### Maximum gap near the Fermi level, maximum shift of a host atom and outward shift of the neighbours of point defects in crystals that contain indium

Listed below are 11 point defects in crystals that contain indium with their maximum gap near the Fermi level, maximum shift of a host atom and outward shift of the neighbours, all calculated with PBEsol using the unnamed plane-wave code.

| crystal | crystal structure | defect | max. gap near the Fermi level (eV) | max. shift of a host atom (Å) | mean outward shift of neighbours (Å) |
|---|---|---|---|---|---|
| In6As5P | Cm | As vacancy (site 5 of 5), cell of 35 atoms | 0.272 | 0.72 | -0.237 |
| Al2In2AsP3 | Cm | As vacancy, +0.5% biaxial strain in the (001) plane, cell of 31 atoms | 0.994 | 0.68 | -0.219 |
| In2CuAgS4 | P-4m2 | In vacancy, cell of 31 atoms | 0.228 | 0.31 | -0.210 |
| Al2GaInN4 | P-42m | Al-on-In antisite, cell of 32 atoms | 2.003 | 0.19 | -0.193 |
| AlGa2In3N6 | Cm | Ga-on-In antisite (site 2 of 3), cell of 36 atoms | 0.720 | 0.16 | -0.152 |
| Ga5InP6 | Cm | P vacancy (site 4 of 4), cell of 35 atoms | 0.575 | 0.49 | -0.140 |
| ScInN2 | P3m1 | N vacancy (next to 3 In and 1 Sc), −2% biaxial strain in the (0001) plane, cell of 35 atoms | 1.647 | 0.13 | -0.102 |
| Sc2GaIn2N5 | R3m | Ga-on-In antisite (site 2 of 2), cell of 30 atoms | 0.918 | 0.11 | -0.097 |
| AlIn2N3 | Cm | N vacancy (site 3 of 6), cell of 23 atoms | 1.085 | 0.26 | 0.043 |
| Y3Sc4InN8 | Pmmm | N vacancy (next to 4 Sc and 2 Y), cell of 31 atoms | 0.332 | 0.12 | 0.085 |
| Sc4InN5 | R-3m | N vacancy (site 3 of 3), cell of 29 atoms | 0.823 | 0.10 | 0.094 |

The maximum shift of a host atom tends to fall as the outward shift of the neighbours rises across the table. The P vacancy in Ga5InP6 and the Al-on-In antisite in Al2GaInN4 are one exception to this tendency: the P vacancy in Ga5InP6 has the larger outward shift of the neighbours (-0.140 Å against -0.193 Å), yet its maximum shift of a host atom is larger (0.49 Å against 0.19 Å).